Values of refractive index and volume per atom in crystals of space group I-42d

The refractive index and volume per atom of 7 crystals of space group I-42d are given in the table. All of them were obtained from calculations with PBE in the unnamed code.

```
crystal  long-wavelength refractive index  volume per atom (Å³)
KInSe2                               2.28                 34.46
HfSi2N4                              2.54                 10.63
Si2GeN4                              2.25                 10.36
Hf2GeN4                              2.75                 13.02
ZrSi2N4                              2.61                 10.71
AlCuS2                               2.58                 18.78
LiAgF2                               1.67                 13.94
```

The volume per atom ranges from 10.36 Å³ for Si2GeN4 up to 34.46 Å³ for KInSe2. If you sort the crystals by volume per atom, the refractive index jumps around without any clear trend. The 4 crystals that contain nitrogen have a mean volume per atom of 11.18 Å³, the others one of 22.39 Å³.

Keep in mind that PBE tends to overestimate volumes a little, which makes the densities slightly too low.